**On the ionisation energy, minimum direct gap and electron affinity of films that contain sulfur**

This section records the ionisation energy, minimum direct gap and electron affinity calculated for 10 films that contain sulfur. All values came from r2SCAN calculations carried out in GPAW.

```
crystal         crystal structure    film  ionisation energy (eV)  minimum direct gap (eV)  electron affinity (eV)
Na2S(111)            antifluorite  15.1 Å                    4.18                    2.987                   1.191
La2SO2(11-20)               P-3m1   8.0 Å                    4.36                    3.052                   1.457
CsGaS2(001)                  C2/c   5.5 Å                    5.06                    3.448                   1.633
TlS(101)                   I4/mcm  10.2 Å                    5.10                    1.515                   3.610
Pb4TeSe2S(001)               C2/m  14.2 Å                    5.49                    1.496                   4.119
KInS2(11-20)                 R-3m   3.9 Å                    5.55                    3.269                   2.372
CdHgS2(100)                Pca2_1  10.8 Å                    6.02                    1.461                   4.562
MgCd2S3(010)                 Imm2   6.1 Å                    6.33                    2.630                   3.700
ZrHfS4(100)                 I-4m2   5.1 Å                    6.52                    1.907                   4.903
GaInS3(11-20)                 R3c   9.5 Å                    6.79                    1.485                   5.301
```

The largest minimum direct gap in the table was that of CsGaS2(001) (3.448 eV), and the smallest was that of CdHgS2(100) (1.461 eV). The table showed a tendency for the minimum direct gap to be smaller in crystals where the electron affinity was larger. One exception was CsGaS2(001), whose electron affinity of 1.633 eV was larger than the 1.191 eV of Na2S(111), while its minimum direct gap, 3.448 eV, was larger than that of Na2S(111), 2.987 eV.